## Calculated mean nearest-neighbour distance, surface energy and density of states near the Fermi level of films with (110) faces

In the following table, 7 films with (110) faces are compared by their mean nearest-neighbour distance, surface energy and density of states near the Fermi level, as calculated with LDA in Quantum ESPRESSO.

```
crystal,crystal structure,film,mean nearest-neighbour distance (Å),surface energy (J/m²),DOS within 0.2 eV of the Fermi level (states/eV per atom)
TiRu(110),CsCl type,10.7 Å,2.56,3.01,0.673
WAs(110),I4_1md,5.9 Å,2.50,1.61,0.626
TiNiCu(110),I4mm,8.7 Å,2.40,2.12,0.585
AlCo(110),CsCl type,11.9 Å,2.39,2.52,0.475
Cu(110),fcc,5.0 Å,2.42,2.13,0.350
HfC(110),rock salt,14.5 Å,2.24,4.10,0.315
ZrHfC2(110),P4/mmm,11.5 Å,2.26,2.04,0.194
```

Of the crystals listed, HfC(110) has the highest surface energy, at 4.10 J/m², and WAs(110) has the lowest, at 1.61 J/m². A trend linking the mean nearest-neighbour distance to the surface energy cannot be discerned among these values.